This table lists the change in volume per atom and distance to the site's neighbours of 10 point defects in crystals that contain platinum. All values were calculated with LDA in VASP 6.6.1.

```
crystal,crystal structure,defect,change in volume (%),mean distance to neighbours (Å)
PtSn2,fluorite,"Au-doped, cell of 24 atoms",1.3,2.8381
YPtBi,half-Heusler,12.5% Cu,-0.3,2.8414
Pt3IrMo4,Pmm2,12.5% Ta,0.9,2.7585
K2PtBr6,Fm-3m,"Se-doped, cell of 36 atoms",-0.6,2.4325
Co3Ni3Pt2,P-4m2,"16.7% Cu, +0.8% biaxial strain in the (001) plane",0.3,2.5528
In2Pt,antifluorite,25% Sn,6.4,2.9263
YCu4Pt,F-43m,"Ni-doped, cell of 24 atoms",-0.3,2.4242
ZrPtSi2,Pmn2_1,25% As,8.4,2.8662
In2Pt10AsP,Pmmm,10% Ga,1.1,2.7967
PtSi,Pnma,25% Zn,0.2,2.6574
```

Across the table, a larger distance to the site's neighbours tends to go with a larger change in volume per atom. YPtBi with 12.5% Cu and Pt3IrMo4 with 12.5% Ta are an example where the tendency fails: the distance to the site's neighbours of YPtBi with 12.5% Cu is larger (2.8414 Å against 2.7585 Å), and still its change in volume per atom, -0.3 %, is smaller than the 0.9 % found for Pt3IrMo4 with 12.5% Ta. The largest distance to the site's neighbours here is that of In2Pt with 25% Sn, 2.9263 Å, and the smallest is that of Ni-doped YCu4Pt, 2.4242 Å.